# Calculated longitudinal speed of sound, elastic constant C11, Young's modulus and bulk modulus of crystals that contain copper

Calculations with MACE-MPA-0, carried out in MACE, yielded the longitudinal speed of sound, elastic constant C11, Young's modulus and bulk modulus of the 19 crystals that contain copper shown in the table.

| crystal | longitudinal speed of sound (km/s) | C11 (GPa) | Young's modulus (GPa) | bulk modulus (GPa) |
|---|---|---|---|---|
| NiCuPt (P3m1) | 4.601 | 325.81 | 192.4 | 187.03 |
| Ti3Ta2CuRu4 (P4mm) | 5.124 | 311.95 | 181.9 | 191.62 |
| Co3Cu2Ru (P3m1) | 5.551 | 310.81 | 207.7 | 185.81 |
| Co2Cu (P-6m2) | 5.443 | 290.56 | 187.1 | 168.55 |
| ZrNi4Cu (F-43m) | 5.893 | 272.04 | 213.7 | 181.78 |
| Cu3AgPt (R3m) | 4.226 | 236.55 | 134.9 | 140.22 |
| AlNiCu2 (R3m) | 5.323 | 208.64 | 138.2 | 133.69 |
| AlNiCu (P3m1) | 5.424 | 197.87 | 129.3 | 130.89 |
| AlCoCu (I4mm) | 5.813 | 188.28 | 168.7 | 150.93 |
| ZrAlCu2 (Heusler) | 5.640 | 185.50 | 154.0 | 134.53 |
| Zn3CuO4 (P3m1) | 5.567 | 178.22 | 86.2 | 128.31 |
| AlCu (NiAs type) | 5.857 | 175.19 | 138.8 | 119.92 |
| ThCu2 (P6/mmm) | 3.771 | 149.64 | 85.8 | 101.28 |
| HfCo2Cu (P3m1) | 3.663 | 133.51 | 64.1 | 113.68 |
| Cu4SiP10 (R3m) | 5.630 | 126.56 | 92.3 | 76.16 |
| CuPdSn2 (P-3m1) | 3.629 | 100.70 | 60.9 | 81.37 |
| ZnCuTe2 (P4/mmm) | 3.424 | 83.86 | 58.5 | 54.73 |
| MnCuS2 (R-3m) | 4.806 | 80.62 | 81.2 | 62.83 |
| CuBr (zinc blende) | 3.294 | 48.59 | 32.4 | 38.60 |

Values of Young's modulus extend from 32.4 GPa, calculated for CuBr, up to 213.7 GPa, calculated for ZrNi4Cu. As a rule, crystals whose bulk modulus is higher also have a higher Young's modulus.

The tendency is not followed by Ti3Ta2CuRu4 and ZrNi4Cu. Although the bulk modulus of Ti3Ta2CuRu4 is higher (191.62 GPa against 181.78 GPa), its Young's modulus is lower than that of ZrNi4Cu (181.9 GPa against 213.7 GPa). The mean Young's modulus is 168.4 GPa among the 4 crystals that contain nickel and 115.6 GPa among the others.